# Table of lattice parameter b, lattice parameter a, formation energy and Fermi velocity for crystals of space group Pmmm

For 9 crystals of space group Pmmm, the lattice parameter b, lattice parameter a, formation energy and Fermi velocity were calculated with vdW-DF-cx in VASP and are given in the table.

<table>
<tr><th>crystal</th><th>b (Å)</th><th>a (Å)</th><th>formation energy (eV/atom)</th><th>mean Fermi velocity (×10⁵ m/s)</th></tr>
<tr><td>Ti2SiGe</td><td>3.767</td><td>3.63</td><td>-0.5548</td><td>3.691</td></tr>
<tr><td>FeCoNiPt</td><td>3.616</td><td>3.59</td><td>-0.1277</td><td>3.646</td></tr>
<tr><td>MnNiPtRu</td><td>3.744</td><td>3.56</td><td>-0.0603</td><td>3.035</td></tr>
<tr><td>FeCoNiPd</td><td>3.588</td><td>3.57</td><td>-0.0076</td><td>3.537</td></tr>
<tr><td>MnFeCoNi</td><td>3.458</td><td>3.46</td><td>0.0425</td><td>2.473</td></tr>
<tr><td>NiPtRhRu</td><td>3.744</td><td>3.73</td><td>0.0828</td><td>2.838</td></tr>
<tr><td>NiPtIrRu</td><td>3.770</td><td>3.75</td><td>0.0970</td><td>2.888</td></tr>
<tr><td>CoNiPtRu</td><td>3.701</td><td>3.55</td><td>0.0999</td><td>2.634</td></tr>
<tr><td>NiPdPtRu</td><td>3.776</td><td>3.77</td><td>0.1348</td><td>2.946</td></tr>
</table>

Crystals with a larger lattice parameter a tend to have a larger lattice parameter b as well. FeCoNiPt does not follow this tendency. Compared with MnNiPtRu, it has the larger lattice parameter a (3.59 Å against 3.56 Å), but the smaller lattice parameter b (3.616 Å against 3.744 Å). A further exception is found for FeCoNiPd and CoNiPtRu: the lattice parameter a of FeCoNiPd is larger (3.57 Å against 3.55 Å), yet its lattice parameter b is smaller than that of CoNiPtRu (3.588 Å against 3.701 Å). Averaged over the 4 crystals that contain cobalt, the lattice parameter a is 3.54 Å. Over the other crystals it is 3.69 Å.